I calculated the defect formation energy and density of states near the Fermi level of 15 point defects in crystals that contain silicon with r2SCAN, using the unnamed plane-wave code, and collected the results in the table below.

| crystal | crystal structure | defect | defect formation energy (eV) | DOS within 0.4 eV of the Fermi level (states/eV per atom) |
|---|---|---|---|---|
| Ti2NbSi2 | P4/mbm | Nb-on-Ti antisite, cell of 30 atoms | 0.099 | 0.440 |
| HfTi3Si8 | C222 | Ti-on-Si antisite (next to 2 Hf, 9 Si and 3 Ti), cell of 36 atoms | 1.153 | 0.401 |
| YIr2Si2 | I4/mmm | Si-on-Ir antisite, cell of 25 atoms | 2.819 | 0.323 |
| CoSi2 | fluorite | Co interstitial, cell of 25 atoms | −0.124 | 0.319 |
| Ti6AlSiC4 | P-6m2 | H interstitial, cell of 49 atoms | −0.210 | 0.299 |
| ThCu2Si2 | I4/mmm | Cu interstitial, cell of 26 atoms | 3.318 | 0.290 |
| TaSiAs | P4/nmm | Si-on-Ta antisite, cell of 24 atoms | 4.741 | 0.289 |
| Si2GeSnC2 | P3m1 | C vacancy (next to 1 Si), cell of 23 atoms | 1.232 | 0.214 |
| WSiGe2O8 | Cmm2 | O vacancy (site 3 of 4), cell of 23 atoms | 4.993 | 0.207 |
| Co2NiSi6 | I4/mmm | Co vacancy, cell of 35 atoms | 2.611 | 0.201 |
| Pd2Si | Pnma | Pd vacancy (4-fold site), cell of 23 atoms | 1.702 | 0.197 |
| LiAlSi | P4/nmm | Li-on-Si antisite, cell of 24 atoms | 0.995 | 0.191 |
| Si9GeC4 | Cm | C vacancy (site 4 of 4), cell of 41 atoms | 0.890 | 0.161 |
| Si4GeC3 | P-43m | Si interstitial, cell of 65 atoms | 2.806 | 0.050 |
| Si4Ge3SnC2 | Cm | Ge interstitial, cell of 31 atoms | 2.399 | 0.040 |

In this table the Nb-on-Ti antisite in Ti2NbSi2 reaches the highest density of states near the Fermi level, 0.440 states/eV per atom, while the Ge interstitial in Si4Ge3SnC2 has the lowest density of states near the Fermi level, 0.040 states/eV per atom. The defect formation energy and the density of states near the Fermi level do not follow each other in any clear way here. All defects I list are neutral. Their energies assume that atoms are exchanged with the pure elements.